Table of maximum zone-centre phonon frequency without LO shift and elastic constant C33 for crystals that contain bismuth

Values of maximum zone-centre phonon frequency without LO shift and elastic constant C33 for 11 crystals that contain bismuth. They were calculated in SevenNet 0.13.0 with SevenNet-0+D3(BJ).

| crystal | max. phonon at Γ, no LO shift (cm⁻¹) | C33 (GPa) |
|---|---|---|
| LiSn2BiO6 (P4/mmm) | 812 | 317.2 |
| LiTi2BiO6 (P4/mmm) | 779 | 300.9 |
| LaGa2BiO6 (R3) | 660 | 197.9 |
| Sc3BiO6 (R3) | 627 | 178.3 |
| Al4BiSb3 (P-4m2) | 311 | 70.3 |
| Ga4BiSb3 (P-4m2) | 194 | 62.6 |
| Bi5AsTe3Se3 (P3m1) | 170 | 58.5 |
| InCdBiTe (R3m) | 149 | 57.5 |
| In2BiAs (P-4m2) | 191 | 55.8 |
| Bi3SbS6 (R3m) | 262 | 43.5 |
| NaBiAsBr (R3m) | 164 | 41.1 |

LiSn2BiO6 has the highest elastic constant C33 in the table, 317.2 GPa. NaBiAsBr has the lowest elastic constant C33, 41.1 GPa. The maximum zone-centre phonon frequency without LO shift follows the elastic constant C33 in most cases. A higher elastic constant C33 tends to mean a higher maximum zone-centre phonon frequency without LO shift. Bi5AsTe3Se3 goes against this: its elastic constant C33 is higher than that of Bi3SbS6 (58.5 GPa against 43.5 GPa), yet its maximum zone-centre phonon frequency without LO shift is lower (170 cm⁻¹ against 262 cm⁻¹). Split the table by whether the crystals contain oxygen. The 4 that do have a mean elastic constant C33 of 248.6 GPa. The others average 55.6 GPa.